8 point defects in crystals that contain oxygen, each with its maximum atomic spin moment and maximum gap near the Fermi level. The numbers come from my mBJ calculations in VASP 6.6.1. Before computing the values, I relaxed the structures with r2SCAN.

```
crystal    crystal structure                               defect  max. spin moment of an atom (μB)  max. gap near the Fermi level (eV)
Si2GeSnO8                 P1           Al-doped, cell of 24 atoms                             0.754                               2.617
HfTiO4               P-42_1m           Cl-doped, cell of 24 atoms                             0.741                               2.869
SiGeO4                C222_1         Si vacancy, cell of 23 atoms                             0.950                               1.577
Mg2ZnO3                P-3m1         Zn vacancy, cell of 23 atoms                             0.268                               4.824
LuYTa2O8                  C2    Ta interstitial, cell of 25 atoms                             0.299                               3.089
AlInCdO4                Imma            N-doped, cell of 28 atoms                             0.550                               2.013
ZrHfTi2O8               Imm2                               25% Al                             0.338                               2.636
BaTiO3                  Amm2  Ti-on-Ba antisite, cell of 30 atoms                             1.369                               2.494
```

Crystals with a larger maximum gap near the Fermi level mostly have a smaller maximum atomic spin moment. Al-doped Si2GeSnO8 and N-doped AlInCdO4 go against this. Al-doped Si2GeSnO8 has the larger maximum gap near the Fermi level (2.617 eV against 2.013 eV), yet its maximum atomic spin moment is larger: 0.754 μB against 0.550 μB. The maximum atomic spin moment is largest for the Ti-on-Ba antisite in BaTiO3, with 1.369 μB, and smallest for the Zn vacancy in Mg2ZnO3, with 0.268 μB.